## Volumes per atom of crystals that contain chlorine

In this example, 11 crystals that contain chlorine are compared. Their volumes per atom were calculated with r2SCAN+D4, using VASP. No calculation is needed for the mean atomic mass, since it follows from the formula of each crystal.

\begin{tabular}{lrr}
\hline
crystal & mean atomic mass (u) & volume per atom (Å³) \\
\hline
LiCl (rock salt) & 21.20 & 16.432 \\
KCl (CsCl type) & 37.27 & 26.406 \\
KCl (rock salt) & 37.27 & 30.754 \\
K4BrCl3 (Im-3m) & 42.83 & 27.624 \\
Zn2NCl (P3m1) & 45.05 & 16.349 \\
K2BrCl (P4/mmm) & 48.39 & 28.785 \\
CuCl (zinc blende) & 49.50 & 18.966 \\
K4Br3Cl (Im-3m) & 53.94 & 29.895 \\
CdSCl (P2\_1/m) & 59.97 & 22.227 \\
BiSeCl (Pnma) & 107.80 & 28.147 \\
Au2ICl (P4mm) & 139.07 & 26.079 \\
\hline
\end{tabular}

If the mean atomic mass and the volume per atom of the crystals are compared, no clear pattern is found. Of all crystals in the table, KCl (rock salt) has the largest volume per atom, 30.754 Å³, while Zn2NCl has the smallest volume per atom, 16.349 Å³.